The table covers 10 crystals that contain lanthanum. Their volume per atom, formation energy and maximum atomic spin moment were obtained from calculations with PBE+U in VASP 6.6.1. The mean atomic mass follows directly from the composition and is not a calculated quantity.

| crystal | structure | volume per atom (Å³) | mean atomic mass (u) | formation energy (eV/atom) | max. spin moment of an atom (μB) |
|---|---|---|---|---|---|
| LaGdCu4Sn4 | P4mm | 21.5 | 102.5 | −0.409 | 6.9 |
| NaLa4CoO8 | Cmmm | 13.9 | 54.7 | −3.118 | 1.8 |
| LiLaMnO4 | P4/nmm | 12.0 | 37.8 | −2.670 | 3.1 |
| LaMn6CoO12 | C2/m | 10.8 | 36.0 | −2.162 | 4.0 |
| Cs3LaV2O8 | P2_1/m | 19.7 | 54.8 | −2.717 | 0.0 |
| BaLaFe2O5 | Pmma | 14.2 | 52.0 | −2.605 | 4.2 |
| LaCr7O12 | C2/m | 10.7 | 34.7 | −2.421 | 3.1 |
| La3Fe5GeO14 | P3 | 13.5 | 43.2 | −2.502 | 4.2 |
| BaLaCr2O6 | Pmn2_1 | 12.4 | 47.6 | −2.829 | 2.6 |
| LaV2F11 | I4/mcm | 14.8 | 32.1 | −3.429 | 1.0 |

LaGdCu4Sn4 has the largest maximum atomic spin moment in the table (6.9 μB), and Cs3LaV2O8 has the smallest maximum atomic spin moment (0.0 μB). Across the table, formation energy and maximum atomic spin moment largely rise together.

The trend does not hold for Cs3LaV2O8 compared with NaLa4CoO8. With a formation energy of −2.717 eV/atom against −3.118 eV/atom, Cs3LaV2O8 still has the smaller maximum atomic spin moment, 0.0 μB against 1.8 μB. LiLaMnO4 and Cs3LaV2O8 are close in formation energy, at −2.670 eV/atom and −2.717 eV/atom, yet their maximum atomic spin moment differs markedly, 3.1 μB for LiLaMnO4 and 0.0 μB for Cs3LaV2O8.